Calculations with WC, carried out in FLEUR, provided the band gaps of the 15 crystals that contain indium given in the table. All calculations were performed on structures previously relaxed with r2SCAN. The mean atomic mass is given for reference and is derived from the chemical formula alone.

| crystal | band gap (eV) | mean atomic mass (u) |
|---|---|---|
| AlInSbAs (R3m) | 0.00 | 84.62 |
| YSc2AlInN5 (Imm2) | 0.73 | 39.07 |
| Al2In (CdI2 type) | 0.00 | 56.26 |
| LuScIn2N4 (P2/m) | 1.58 | 63.20 |
| ScIn5N6 (P31m) | 0.64 | 58.59 |
| AlInSbP (Pmm2) | 0.21 | 73.63 |
| Sc4InN5 (R-3m) | 0.42 | 36.47 |
| In3BN4 (R-3m) | 0.23 | 51.41 |
| InTe (rock salt) | 0.00 | 121.21 |
| Al3InN4 (P3m1) | 1.40 | 31.47 |
| Sc3Al2InN6 (Pmm2) | 0.95 | 32.31 |
| In2Ag9Au (Cmmm) | 0.00 | 116.45 |
| Ba2InBiO6 (Fm-3m) | 0.00 | 69.45 |
| In3BiP2 (I-4m2) | 0.00 | 102.56 |
| In4Au (Ccce) | 0.00 | 131.25 |

The band gaps and mean atomic masses in the table are broadly anticorrelated: crystals with a larger band gap mostly show a lower mean atomic mass. An exception to this trend is LuScIn2N4: its band gap is larger than that of Sc4InN5 (1.58 eV vs 0.42 eV), yet its mean atomic mass is higher (63.20 u vs 36.47 u). When the crystals are divided according to whether they contain nitrogen, the mean band gap is 0.85 eV for the 7 that do and 0.03 eV for those that do not. Band gaps calculated with WC are usually smaller than measured ones. The calculations do not establish that each of these crystals can be made, and several are known only as hypothetical structures.